GPAW was used with revPBE to calculate band gaps. The calculations cover 9 crystals that contain titanium. The table below gives the results. PBEsol was used for an earlier relaxation of the crystal structures. The column for mean atomic mass does not come from the calculations. It is derived from the formula of each crystal.

```
crystal,structure,mean atomic mass (u),band gap (eV)
TiTaS4,Cmmm,59.51,0.00
TiCu,R-3m,55.71,0.00
TiMo3N4,P-6m2,48.97,0.00
BaTiO3,R3m,46.64,2.29
ZrHfTi2O8,C222,41.12,2.33
TiNi2RuSi8,Cmmm,40.92,0.00
TiO2,P4_2/nmc,26.62,2.37
TiO2,P2_1/c,26.62,2.31
TiO2,P4_2/mnm,26.62,1.81
```

- The mean atomic mass and the band gap mostly move in opposite directions. Where the mean atomic mass is higher, the band gap is usually smaller.
- Compare ZrHfTi2O8 with TiO2 (P4_2/mnm). The mean atomic mass is 41.12 u for ZrHfTi2O8 and 26.62 u for TiO2 (P4_2/mnm), so it is higher for ZrHfTi2O8. The band gap is 2.33 eV for ZrHfTi2O8 and 1.81 eV for TiO2 (P4_2/mnm), which is larger for ZrHfTi2O8.
- Consider the 5 crystals that contain oxygen. Their band gap averages 2.22 eV. The remaining crystals average 0.00 eV.
- The mean atomic mass is almost equal for ZrHfTi2O8 (41.12 u) and TiNi2RuSi8 (40.92 u). The band gap, however, is 2.33 eV for the first and 0.00 eV for the second.